Volume per atom and band gap in crystals that contain lithium

Listed here are 17 crystals that contain lithium with their volume per atom and band gap, as calculated with WC in SIESTA 5.4.2.

| crystal | volume per atom (Å³) | band gap (eV) |
|---|---|---|
| Li3Ag (Fm-3m) | 16.17 | 0.000 |
| LiAu (CsCl type) | 14.43 | 0.000 |
| Li3Au (Fm-3m) | 15.03 | 0.000 |
| LiAlGe (P4/nmm) | 18.23 | 0.000 |
| Li4ZnIn2Co (R3m) | 15.32 | 0.000 |
| LiPt2 (cubic Laves) | 16.59 | 0.000 |
| LiCoSe2 (R-3m) | 16.83 | 0.338 |
| LiCu7O4 (P2/m) | 12.42 | 0.861 |
| KLiCu2Te2 (P-3m1) | 22.72 | 1.015 |
| LiBiO2 (R-3m) | 13.51 | 1.112 |
| LiAgF2 (Pmn2_1) | 13.00 | 1.143 |
| Li2NbVO6 (R-3) | 9.95 | 1.295 |
| Li3AlGa2S6 (C2/m) | 16.32 | 1.346 |
| LiAlS2 (P3m1) | 19.82 | 1.421 |
| Cs2LiSbI6 (Fm-3m) | 40.04 | 1.606 |
| Li2S (P6_3/mmc) | 13.99 | 3.317 |
| LiCl (rock salt) | 16.39 | 6.502 |

Knowing the volume per atom of a crystal in this table tells little about its band gap. No crystal here exceeds the volume per atom of Cs2LiSbI6, which is 40.04 Å³, and none falls below that of Li2NbVO6, which is 9.95 Å³.

The 3 crystals that contain oxygen have a mean volume per atom of 11.96 Å³. The others average 18.21 Å³. Li3AlGa2S6 and LiCl have nearly the same volume per atom, 16.32 Å³ and 16.39 Å³, but clearly different band gaps: 1.346 eV and 6.502 eV.